All 6 crystals that contain tungsten in the table were run with PBE in the unnamed code, and the columns give shear modulus, elastic constant C12, elastic constant C13 and density of states at the Fermi level.

```json
[
  {"crystal": "WMoO6 (P4/mmm)", "shear modulus (GPa)": 120.5, "C12 (GPa)": 44.88, "C13 (GPa)": 44.84, "DOS at the Fermi level (states/eV per atom)": 0.047},
  {"crystal": "ReWO6 (P4/mmm)", "shear modulus (GPa)": 127.2, "C12 (GPa)": 46.90, "C13 (GPa)": 46.84, "DOS at the Fermi level (states/eV per atom)": 0.161},
  {"crystal": "CrWO6 (P4/mmm)", "shear modulus (GPa)": 112.1, "C12 (GPa)": 54.50, "C13 (GPa)": 54.26, "DOS at the Fermi level (states/eV per atom)": 0.429},
  {"crystal": "WSi2 (I4/mmm)", "shear modulus (GPa)": 190.2, "C12 (GPa)": 114.10, "C13 (GPa)": 92.52, "DOS at the Fermi level (states/eV per atom)": 0.074},
  {"crystal": "WN (WC type)", "shear modulus (GPa)": 165.3, "C12 (GPa)": 186.84, "C13 (GPa)": 259.37, "DOS at the Fermi level (states/eV per atom)": 0.512},
  {"crystal": "WC (P6_3mc)", "shear modulus (GPa)": 33.3, "C12 (GPa)": 189.36, "C13 (GPa)": 252.72, "DOS at the Fermi level (states/eV per atom)": 0.377}
]
```

No clear trend links shear modulus to elastic constant C13 in this set.